# Calculated Young's modulus and Debye temperature of crystals of two elements

The values below are calculated with PBE+rVV10L in VASP 6.6.1 and cover the Young's modulus and Debye temperature of 12 crystals of two elements.

```
crystal,Young's modulus (GPa),elastic Debye temperature (K)
CdTe (wurtzite),32.8,149.6
CdSe (wurtzite),37.2,172.2
InSb (zinc blende),49.6,188.6
CdS (wurtzite),44.0,210.8
SnSb (rock salt),68.3,212.0
InAs (zinc blende),63.8,230.8
GaSb (zinc blende),70.4,244.3
GaAs (zinc blende),100.2,324.1
GaP (zinc blende),126.4,427.4
GaN (zinc blende),258.0,605.5
ScN (rock salt),380.0,890.1
TiN (rock salt),467.4,924.1
```

The Debye temperature ranges from 149.6 K for CdTe to 924.1 K for TiN. The Debye temperature mostly increases along with the Young's modulus: a higher Young's modulus usually comes with a higher Debye temperature. The tendency does not hold for InSb and CdS. With a Young's modulus of 49.6 GPa, InSb exceeds CdS (44.0 GPa) in this respect, but its Debye temperature of 188.6 K is lower than that of CdS, which is 210.8 K. Crystals that contain nitrogen, 3 in number, reach a mean Debye temperature of 806.6 K, while the others reach 240.0 K.